Listed below are 13 crystals of space group P6_3/mmc with their elastic constant C13 and density, calculated in UPET at the PET-MAD-S 1.6 level.

```
crystal,C13 (GPa),density (g/cm³)
AlW3C2,189,13.495
Ta4SiC3,183,13.283
Hf4AlN3,121,11.946
CdPd2,92,10.500
Hf2AsP,108,10.302
LiCdCu2,49,6.890
LuAl3C3,60,5.737
SrPdP,41,5.675
CaInAs,21,4.991
Ti3AlGe2,92,4.952
Cs2Se,7,4.660
CuScO2,102,4.591
Li9Ge4,-3,2.899
```

The density ranges from 2.899 g/cm³ for Li9Ge4 to 13.495 g/cm³ for AlW3C2. Across the table, the elastic constant C13 mostly increases with the density. Compared with CuScO2, LiCdCu2 has a higher density (6.890 g/cm³ against 4.591 g/cm³) but an elastic constant C13 that is lower (49 GPa against 102 GPa). This pair runs against the tendency. A further exception concerns SrPdP and Ti3AlGe2: SrPdP has the higher density (5.675 g/cm³ against 4.952 g/cm³), yet its elastic constant C13 is lower (41 GPa against 92 GPa). A mean density of 10.838 g/cm³ is found for the 3 crystals that contain carbon, compared with 6.741 g/cm³ for the rest.